## Calculated distance to the site's neighbours and density of states near the Fermi level for iridium-doped crystals

The following distance to the site's neighbours and density of states near the Fermi level of 6 iridium-doped crystals were calculated with Quantum ESPRESSO 7.5 at the PBEsol level.

```
crystal,crystal structure,defect,mean distance to neighbours (Å),DOS within 0.4 eV of the Fermi level (states/eV per atom)
LaRu4P12,Im-3,"Ir-doped, cell of 34 atoms",2.37,0.2
RuO2,P4_2/mnm,"Ir-doped, cell of 24 atoms",1.98,0.6
AlRu,CsCl type,"Ir-doped, cell of 32 atoms",2.59,0.7
TaNbRu6,P4/mmm,"Ir-doped, cell of 32 atoms",2.73,1.1
ZrCo2,cubic Laves,"Ir-doped, cell of 24 atoms",2.47,1.2
Rh,fcc,"Ir-doped, cell of 27 atoms",2.67,1.4
```

As a rule, though not strictly, distances to the site's neighbours and densities of states near the Fermi level rise together in this table. Ir-doped LaRu4P12 and Ir-doped RuO2 go against this tendency: Ir-doped LaRu4P12 has the larger distance to the site's neighbours (2.37 Å against 1.98 Å), yet its density of states near the Fermi level is lower (0.2 states/eV per atom against 0.6 states/eV per atom).